**Computed mean nearest-neighbour distance and band gap across films that contain selenium**

This entry collects 11 films that contain selenium. For each one, the mean nearest-neighbour distance and band gap were calculated with PBE, and the runs were done in GPAW 26.7.0.

```
crystal          crystal structure    film  mean nearest-neighbour distance (Å)  band gap (eV)
CoPdSeO(11-20)                 R3m   6.3 Å                                1.994           0.00
ZnSe(110)              zinc blende   8.1 Å                                2.427           1.85
CuSe2(010)                    Pnnm   9.3 Å                                2.441           0.00
PdSe2(010)                    Pa-3  12.5 Å                                2.479           0.00
In2SeS(100)                 Pmn2_1   8.2 Å                                2.533           1.31
Cd2SeS(11-20)                 R-3m   7.9 Å                                2.587           0.25
PdTeSe(010)                 P2_1/c   6.4 Å                                2.603           0.00
GeSnSe2(11-20)                 R3m   4.1 Å                                2.655           1.09
NaBiTeSe(11-20)                R3m   8.7 Å                                2.825           1.38
AgTe2Se(100)                I4/mmm   8.8 Å                                2.831           0.00
Rb2Se(111)            antifluorite  13.8 Å                                3.508           1.71
```

There is no clear trend linking the mean nearest-neighbour distance to the band gap in this set. The mean nearest-neighbour distance spans a range from 1.994 Å for CoPdSeO(11-20) up to 3.508 Å for Rb2Se(111), which mark the smallest and largest values in the set.